Calculated volume per atom and maximum zone-centre phonon frequency without LO shift for crystals that contain aluminium

Below you'll find volume per atom and maximum zone-centre phonon frequency without LO shift for 19 crystals that contain aluminium. These are calculated values. I used SevenNet 0.13.0 with SevenNet-0. The mean atomic mass isn't a calculated result. It follows from the formula.

| crystal | structure | volume per atom (Å³) | mean atomic mass (u) | max. phonon at Γ, no LO shift (cm⁻¹) |
|---|---|---|---|---|
| Al3NiCuIr | Cmcm | 13.51 | 65.9 | 356.93 |
| AlInAsP | Pm | 24.69 | 61.9 | 370.68 |
| Nb2AlC | P6_3/mmc | 14.80 | 56.2 | 615.16 |
| AlAg | WC type | 17.00 | 67.4 | 247.41 |
| RbKAl2F8 | Cmmm | 14.11 | 27.5 | 633.61 |
| ScAlN2 | P4/mmm | 10.13 | 25.0 | 647.36 |
| Al4NiAgIr2 | Cmmm | 14.11 | 82.4 | 363.85 |
| AlCuIr | P3m1 | 13.47 | 94.2 | 381.31 |
| La2ScAlO6 | P4/mmm | 12.30 | 44.6 | 726.37 |
| Al2GeSe | I-42d | 23.80 | 51.4 | 305.28 |
| LiAlPb2O6 | Pmm2 | 13.96 | 54.4 | 815.30 |
| AlGaCu2O4 | Pc | 11.90 | 36.0 | 729.50 |
| Al2CoCuRu2 | P4/mmm | 13.00 | 63.1 | 357.95 |
| AlGaIn2Se6 | R3 | 24.20 | 80.0 | 259.85 |
| AlInB2N4 | P3m1 | 9.37 | 27.4 | 1203.25 |
| AlBSbN | P3m1 | 14.02 | 43.4 | 1155.39 |
| Al3P2N | P3m1 | 17.03 | 26.2 | 656.06 |
| Al6CoNiRu4 | Cmmm | 13.11 | 57.0 | 329.56 |
| AlGaInAs3 | Cm | 25.53 | 72.7 | 301.77 |

The highest maximum zone-centre phonon frequency without LO shift in the table belongs to AlInB2N4 (1203.25 cm⁻¹). The lowest belongs to AlAg (247.41 cm⁻¹). Mean atomic mass and maximum zone-centre phonon frequency without LO shift tend to go opposite ways. Where the mean atomic mass is higher, the maximum zone-centre phonon frequency without LO shift is usually lower. It doesn't hold for every pair. AlCuIr has a mean atomic mass of 94.2 u and Al2GeSe one of 51.4 u. Still, the maximum zone-centre phonon frequency without LO shift of AlCuIr (381.31 cm⁻¹) is higher than that of Al2GeSe (305.28 cm⁻¹). I split the table. The 4 crystals that contain nitrogen average 915.51 cm⁻¹ in maximum zone-centre phonon frequency without LO shift. The remaining ones average 452.97 cm⁻¹. Compare RbKAl2F8 and AlInB2N4. Their mean atomic masses are close, 27.5 u and 27.4 u. Their maximum zone-centre phonon frequencies without LO shift, 633.61 cm⁻¹ and 1203.25 cm⁻¹, are clearly apart.